A table of density and volume per atom for crystals that contain silicon

This table gives calculated density and volume per atom for 8 crystals that contain silicon. The calculations used PBE+D2 and were run in Quantum ESPRESSO 7.5. Unlike the other columns, the mean atomic mass needs no calculation. The formula gives it.

```
crystal    structure  mean atomic mass (u)  density (g/cm³)  volume per atom (Å³)
SiO2          P3_221                    20              2.7                12.466
Si3As4        P6_3/m                    55              3.7                24.942
Si4Ge3C        P-43m                    43              4.0                17.815
SiGe     zinc blende                    50              4.0                20.905
ZnSiN2           R3m                    30              4.8                10.593
ZnSiN2          P3m1                    30              4.8                10.591
MoSi2         P6/mmm                    51              6.2                13.656
MoSi2         P6_222                    51              6.4                13.230
```

On the whole, the mean atomic mass and the volume per atom rise together, though not in every case. Compare MoSi2 (P6_222) and Si4Ge3C. The mean atomic mass is 51 u for MoSi2 (P6_222) and 43 u for Si4Ge3C, so MoSi2 (P6_222) has the higher mean atomic mass. Still, its volume per atom of 13.230 Å³ is smaller than the 17.815 Å³ of Si4Ge3C. SiGe and MoSi2 (P6_222) are almost level in mean atomic mass, at 50 u and 51 u. In volume per atom they are well apart, at 20.905 Å³ and 13.230 Å³.